# Worked example on point defects in crystals that contain aluminium: maximum atomic spin moment and maximum gap near the Fermi level

We calculated the maximum atomic spin moment and maximum gap near the Fermi level for 7 point defects in crystals that contain aluminium with PBE+D4 in VASP. The results are given in the table. The structures used here had first been relaxed with a different method, PBE.

<table>
<tr><th>crystal</th><th>crystal structure</th><th>defect</th><th>max. spin moment of an atom (μB)</th><th>max. gap near the Fermi level (eV)</th></tr>
<tr><td>AlInO3</td><td>Imma</td><td>16.7% N</td><td>0.54</td><td>0.654</td></tr>
<tr><td>AlN</td><td>zinc blende</td><td>N interstitial, cell of 55 atoms</td><td>0.44</td><td>1.090</td></tr>
<tr><td>Al2O3</td><td>C2/m</td><td>Al vacancy (6-fold site), cell of 29 atoms</td><td>0.43</td><td>4.601</td></tr>
<tr><td>InAlN2</td><td>R3m</td><td>Al vacancy, cell of 27 atoms</td><td>0.40</td><td>0.603</td></tr>
<tr><td>AlBN2</td><td>–</td><td>C-doped, sheet, cell of 32 atoms</td><td>0.31</td><td>2.147</td></tr>
<tr><td>CsAlBr4</td><td>Pnma</td><td>Br vacancy (site 2 of 3), cell of 23 atoms</td><td>0.19</td><td>2.146</td></tr>
<tr><td>LiAlS2</td><td>P3m1</td><td>Al-on-S antisite (next to 3 Al and 1 Li), cell of 36 atoms</td><td>0.08</td><td>0.890</td></tr>
</table>

Sorting the crystals by maximum atomic spin moment left their maximum gap near the Fermi level values in no recognisable order. Of all entries, the Al vacancy in Al2O3 had the largest maximum gap near the Fermi level (4.601 eV) and the Al vacancy in InAlN2 the smallest maximum gap near the Fermi level (0.603 eV).